# Defect formation energy and outward shift of the neighbours of tungsten vacancies

Here we look at 10 tungsten vacancies. For each one, the table gives the defect formation energy and outward shift of the neighbours, calculated with PET-OMAD-S using UPET 0.3.1.

```
crystal	crystal structure	defect	defect formation energy (eV)	mean outward shift of neighbours (Å)
W4MoN5	P-6m2	W vacancy (site 1 of 2), cell of 39 atoms	-2.3	0.016
WMoN2	Pmm2	W vacancy, cell of 31 atoms	-2.0	0.057
TaWMoN3	P3m1	W vacancy, cell of 23 atoms	-0.9	0.060
HfW5N6	P-31m	W vacancy (site 3 of 3), cell of 35 atoms	-0.5	0.028
WSi2	P6_222	W vacancy, cell of 26 atoms	1.3	-0.061
WB	Cmcm	W vacancy, cell of 27 atoms	1.5	-0.059
Ta7W	Im-3m	W vacancy, cell of 31 atoms	3.1	-0.048
TaNbW5Mo	R3m	W vacancy (next to 1 Mo, 1 Nb, 3 Ta and 9 W), cell of 31 atoms	3.2	-0.018
W4Mo3	I4/mmm	W vacancy (next to 4 Mo and 4 W), cell of 34 atoms	3.3	-0.034
ReWO6	P4/mmm	W vacancy, cell of 31 atoms	14.9	0.064
```

It is natural to ask whether the outward shift of the neighbours and the defect formation energy are linked. For the crystals in this table, there is no clear sign that they are. It helps to compare groups. Among the 4 crystals that contain nitrogen, the defect formation energy averages -1.4 eV, whereas the remaining crystals average 4.5 eV.

For these defects, which are all neutral, the energies are based on exchanging atoms with the pure elements.